Mean nearest-neighbour distance, work function and surface energy for a set of films that contain silicon

The mean nearest-neighbour distance, work function and surface energy of 17 films that contain silicon were calculated with PBE in VASP, and the results are collected in the following table.

```
crystal,crystal structure,film,mean nearest-neighbour distance (Å),work function (eV),surface energy (J/m²)
NbReSi(10-10),P-62m,5.9 Å,2.53,4.4,2.699
ZrHfCo4Si4(010),C2/m,3.7 Å,2.32,4.7,2.329
TaSi2(001),Fddd,8.7 Å,2.57,4.3,2.273
WMoSi4(010),P2_1/m,9.1 Å,2.54,4.3,2.211
CoNiSi2(100),Pmn2_1,9.5 Å,2.25,4.7,1.988
TiSi2(100),Fddd,4.8 Å,2.46,3.9,1.935
WMo2Si6(001),C222,19.9 Å,2.53,4.2,1.934
Co2SiGe(001),P2_1,4.5 Å,2.29,4.6,1.759
Co2NiSi6(100),I4/mmm,5.7 Å,2.30,4.9,1.622
TiSi(100),Cmmm,9.1 Å,2.63,3.9,1.579
PdSi(001),Pnma,12.3 Å,2.44,4.6,1.518
CaMnSi(100),P4/nmm,5.9 Å,2.56,3.2,1.193
TiPtSi2(100),Pmn2_1,6.1 Å,2.51,4.6,1.080
SrAg2Si2(100),I4/mmm,8.8 Å,2.62,3.8,0.918
SrAuSi3(100),I4mm,4.5 Å,2.67,4.0,0.714
Si2GeC(11-20),R3m,5.1 Å,2.00,4.8,0.646
SrCdSi3(100),I4mm,7.0 Å,2.67,3.6,0.451
```

A larger work function is, for most entries, accompanied by a smaller mean nearest-neighbour distance. One exception concerns SrAuSi3(100) and CaMnSi(100). The work function is larger for SrAuSi3(100) (4.0 eV) than for CaMnSi(100) (3.2 eV), whereas the mean nearest-neighbour distance is larger for SrAuSi3(100) (2.67 Å) than for CaMnSi(100) (2.56 Å). The comparison of TaSi2(001) with TiSi2(100) also departs from the trend. Although the work function of TaSi2(001) is larger (4.3 eV compared with 3.9 eV), its mean nearest-neighbour distance of 2.57 Å is larger than the 2.46 Å found for TiSi2(100).